### Calculated density and volume per atom of crystals of space group P3m1

The table below lists the density and volume per atom of 16 crystals of space group P3m1, as calculated with r2SCAN in VASP 6.6.1. Unlike the other columns, the mean atomic mass was not calculated but derived from the formula.

| crystal | density (g/cm³) | volume per atom (Å³) | mean atomic mass (u) |
|---|---|---|---|
| Ta3WC2 | 15.417 | 13.5 | 125.12 |
| InCuAu2Sn | 11.514 | 19.9 | 138.20 |
| Ti2NbW3N6 | 11.312 | 10.1 | 68.68 |
| In4Au3Sn2 | 9.803 | 24.2 | 143.07 |
| CoCuMo2 | 9.458 | 13.8 | 78.59 |
| Ti2AlW2C3 | 9.165 | 11.9 | 65.80 |
| In5Cu6Ag | 8.303 | 17.7 | 88.60 |
| HfTi4CrN6 | 7.159 | 9.8 | 42.17 |
| ZrVN2 | 6.786 | 10.4 | 42.55 |
| Zn2CdHg3Te6 | 6.720 | 33.2 | 134.21 |
| HgPbTe2 | 6.675 | 41.2 | 165.75 |
| Cd3Hg3Te5Se | 6.667 | 34.4 | 138.00 |
| Ga5InN6 | 6.258 | 12.1 | 45.62 |
| GaCuSeS | 4.941 | 20.5 | 61.08 |
| Si4GeSn2C5 | 4.859 | 13.7 | 40.20 |
| NaAgBr2 | 4.800 | 25.1 | 72.67 |

The largest volume per atom in the table is found for HgPbTe2 (41.2 Å³), the smallest for HfTi4CrN6 (9.8 Å³). Crystals with a larger volume per atom mostly have a higher mean atomic mass as well.

An exception is found in GaCuSeS and Ta3WC2: GaCuSeS has the larger volume per atom of the two (20.5 Å³ against 13.5 Å³), yet its mean atomic mass is lower than that of Ta3WC2 (61.08 u against 125.12 u). The volume per atom is nearly the same for Ta3WC2 and Si4GeSn2C5, at 13.5 Å³ and 13.7 Å³. Their mean atomic mass, however, is 125.12 u and 40.20 u. The mean volume per atom is 36.3 Å³ among the 3 crystals that contain mercury and 15.6 Å³ among those that do not.